### Calculated effective hole mass, formation energy and volume per atom for crystals of four elements

Below, the effective hole mass, formation energy and volume per atom of 16 crystals of four elements are shown. These values were obtained from PBEsol calculations in VASP. No calculation gives the mean atomic mass. It is read from the formula.

```
crystal     structure  mean atomic mass (u)  hole mass (mₑ)  formation energy (eV/atom)  volume per atom (Å³)
TaNbAl2O8          Cm                  38.0           2.748                       -2.99                  11.8
ScAl2GaN4         I-4                  28.1           2.327                       -1.28                  11.6
Ba3ZrAl2O8         Cm                  48.9           1.718                       -3.05                  13.2
YAl4InN6           Cm                  33.0           1.333                       -1.17                  12.3
Y2AlGaO6          R-3                  37.1           1.062                       -3.11                  10.5
Rb2SI3Br3         R3m                  91.5           0.818                       -0.89                  34.5
Zn3PbSe2S2       Cmm2                  78.2           0.720                       -0.54                  23.2
Sc3In2BN6        P3m1                  38.3           0.457                       -0.71                  10.7
Sc3AlGaN5          Cm                  30.2           0.450                       -1.50                  10.3
SiGeSnC3           Cm                  42.6           0.430                        0.39                  12.7
CsSnBr2Cl        Pmmm                  89.4           0.352                       -1.35                  35.5
LiGaTeS           R3m                  59.1           0.309                       -0.77                  24.6
Cd2Si2AsP3         C2                  56.1           0.223                       -0.17                  21.6
Zn6Te4SeS          C2                  84.5           0.216                       -0.48                  25.4
CaZn2AsP         P3m1                  55.3           0.183                       -0.67                  19.5
AlGa3As3P         R3m                  61.5           0.136                       -0.36                  22.1
```

The formation energy ranges from -3.11 eV/atom for Y2AlGaO6 to 0.39 eV/atom for SiGeSnC3. When the crystals are compared, a higher formation energy is usually matched by a smaller effective hole mass. One exception is SiGeSnC3 compared with CaZn2AsP: SiGeSnC3 has the higher formation energy of the two (0.39 eV/atom against -0.67 eV/atom), yet its effective hole mass is larger (0.430 mₑ against 0.183 mₑ). If only the 3 crystals that contain oxygen are taken, the mean formation energy is -3.05 eV/atom. For the others, the mean is -0.73 eV/atom.